For 7 crystals of four elements, this entry gives degree of spin polarisation near the Fermi level and net spin moment per atom as obtained from PBEsol calculations in GPAW. Only the formula is needed for the mean atomic mass, which is therefore not a result of the calculations.

```
crystal,mean atomic mass (u),degree of spin polarisation (%),net moment per atom (μB)
Fe2CoNi4Pt (Pmm2),75.1,50.62,1.29
VFeCu2Sb2 (P4mm),79.6,14.95,0.75
MnNiAsBr (P3m1),67.1,51.56,0.75
CoNiBi2O6 (P4mm),63.2,45.71,0.14
Ba2HfRuO6 (P4/mmm),65.0,7.54,0.14
Sr2TiVTe6 (P-3m1),104.0,36.95,0.11
Li2Cr2CS (P4mm),27.0,1.61,0.08
```

Of the crystals listed, Fe2CoNi4Pt has the largest net spin moment per atom, 1.29 μB, and Li2Cr2CS the smallest, 0.08 μB. Crystals with a higher degree of spin polarisation near the Fermi level tend to have a larger net spin moment per atom as well. CoNiBi2O6 runs against this tendency: its degree of spin polarisation near the Fermi level of 45.71 % is higher than that of VFeCu2Sb2 (14.95 %), yet its net spin moment per atom, 0.14 μB, is smaller than the 0.75 μB of VFeCu2Sb2. Close in degree of spin polarisation near the Fermi level at 50.62 % and 51.56 %, Fe2CoNi4Pt and MnNiAsBr stand well apart in net spin moment per atom, at 1.29 μB and 0.75 μB.